The minimum optical phonon frequency and formation energy of 11 crystals of two elements are given in the table below. None of these values is measured: each was calculated with SevenNet-l3i5 in SevenNet.

```
crystal,structure,min. optical phonon at Γ (cm⁻¹),formation energy (eV/atom)
Cu12W,Im-3,34.6,0.2602
Cu5As,R32,81.2,0.0492
Ni3Pd2,C2/m,104.8,0.0329
Fe4Ni3,Immm,76.0,-0.0712
Cr3Pt,P6_3/mmc,-38.2,-0.0764
MoGe2,I4/mmm,145.9,-0.1698
RuS2,Pa-3,125.4,-0.5441
V2N,I4_1/amd,180.6,-0.9203
In2O3,P-4m2,-103.4,-1.2410
ZnO,P4_2/mnm,48.4,-1.4145
ZnO,wurtzite,91.2,-1.4397
```

For these crystals, the minimum optical phonon frequency and the formation energy seem to vary independently of each other. Averaged over the 3 crystals that contain oxygen, the minimum optical phonon frequency is 12.1 cm⁻¹, compared with 88.8 cm⁻¹ for the rest.

It should be pointed out that the negative frequencies in the table are imaginary frequencies written with a minus sign. Their presence means the structure is not stable as it stands.